Here are 6 films with (110) faces with their minimum direct gap, electron affinity and ionisation energy. The values come from LDA calculations run in SIESTA. The atomic positions and cells were relaxed with HSE06 first, and the calculations here were run on those structures.

| crystal | crystal structure | film | minimum direct gap (eV) | electron affinity (eV) | ionisation energy (eV) |
|---|---|---|---|---|---|
| GaAlAs2(110) | I-42d | 6.0 Å | 0.48 | 4.98 | 5.3 |
| CdSn4Se5(110) | I4/m | 13.2 Å | 0.77 | 4.00 | 4.5 |
| TaNO(110) | P2_1/c | 7.0 Å | 1.86 | 3.87 | 5.6 |
| ScTaO4(110) | P2/c | 11.0 Å | 3.33 | 3.35 | 6.7 |
| Cs4TlCl5(110) | I4 | 22.7 Å | 4.00 | 1.00 | 5.0 |
| HfO2(110) | Pca2_1 | 7.2 Å | 4.03 | 2.11 | 6.0 |

There is a general tendency for the electron affinity to be smaller where the minimum direct gap is larger, with some exceptions. It doesn't hold for HfO2(110) and Cs4TlCl5(110). With 4.03 eV against 4.00 eV, HfO2(110) has the larger minimum direct gap of the two, yet its electron affinity (2.11 eV) is larger than that of Cs4TlCl5(110) (1.00 eV).